The table below lists the distance to the site's neighbours and change in volume per atom of 12 point defects in crystals that contain nitrogen. All values were calculated with PBEsol in the unnamed code.

| crystal | crystal structure | defect | mean distance to neighbours (Å) | change in volume (%) |
|---|---|---|---|---|
| Sc3Ga2InN6 | Cm | Si-doped, cell of 48 atoms | 2.006 | -1.64 |
| Al3InN4 | P3m1 | Zn-doped, cell of 32 atoms | 2.011 | 0.82 |
| ScGa5N6 | R3 | O-doped, cell of 24 atoms | 2.037 | 1.80 |
| Al2GaIn3N6 | Cm | C-doped, cell of 48 atoms | 2.069 | 0.40 |
| InN | zinc blende | 12.5% Zr | 2.086 | 0.83 |
| AlN | zinc blende | S-doped, cell of 54 atoms | 2.206 | 2.22 |
| ZnGeN2 | Pna2_1 | Au-doped, cell of 32 atoms | 2.223 | 1.89 |
| ZrHfN | Pmn2_1 | C-doped, cell of 24 atoms | 2.260 | 0.83 |
| Zr5C3N2 | R-3m | Nb-doped, cell of 30 atoms | 2.262 | -0.92 |
| V2W2MoC3N2 | Cm | 16.7% S | 2.263 | 4.23 |
| Zr2InN | P6_3/mmc | 25% P | 2.484 | 5.19 |
| GaIn3As2N2 | P-4m2 | 25% Sn | 2.699 | 3.10 |

The smallest distance to the site's neighbours in this set, 2.006 Å, belongs to Si-doped Sc3Ga2InN6, and the largest distance to the site's neighbours, 2.699 Å, belongs to GaIn3As2N2 with 25% Sn. In general, the change in volume per atom tends to be larger where the distance to the site's neighbours is larger. This is a tendency, not a strict rule. The trend does not hold everywhere. Compared with O-doped ScGa5N6, Nb-doped Zr5C3N2 has a larger distance to the site's neighbours (2.262 Å against 2.037 Å), but its change in volume per atom is smaller (-0.92 % against 1.80 %). Nb-doped Zr5C3N2 and V2W2MoC3N2 with 16.7% S have nearly the same distance to the site's neighbours, 2.262 Å and 2.263 Å, but clearly different values of change in volume per atom: -0.92 % for Nb-doped Zr5C3N2 and 4.23 % for V2W2MoC3N2 with 16.7% S.